The table below gives the basal-plane Drude plasma energy, product of resistivity and mean free path and formation energy for 7 crystals of two elements. All numbers come from PBEsol calculations run in VASP.

```
crystal,structure,basal-plane Drude plasma energy (eV),resistivity × mean free path (×10⁻¹⁶ Ω m²),formation energy (eV/atom)
InCu2,P4/nmm,9.56,6.92,0.04
NbMo5,P4/mmm,7.94,7.03,-0.06
W3Mo,R-3m,7.73,7.74,0.00
AgPb,P4/nmm,7.41,10.09,0.06
CoPt,P4/mmm,7.28,5.83,-0.08
Ca2N,R-3m,3.21,31.50,-0.86
MoGe,WC type,3.03,19.06,-0.11
```

The highest formation energy in the table belongs to AgPb (0.06 eV/atom). The lowest formation energy belongs to Ca2N (-0.86 eV/atom). The columns for basal-plane Drude plasma energy and formation energy show a trend. The formation energy mostly increases as the basal-plane Drude plasma energy increases. One exception can be seen when NbMo5 is compared with AgPb. NbMo5 has the higher basal-plane Drude plasma energy, 7.94 eV against 7.41 eV. But its formation energy is lower, -0.06 eV/atom against 0.06 eV/atom.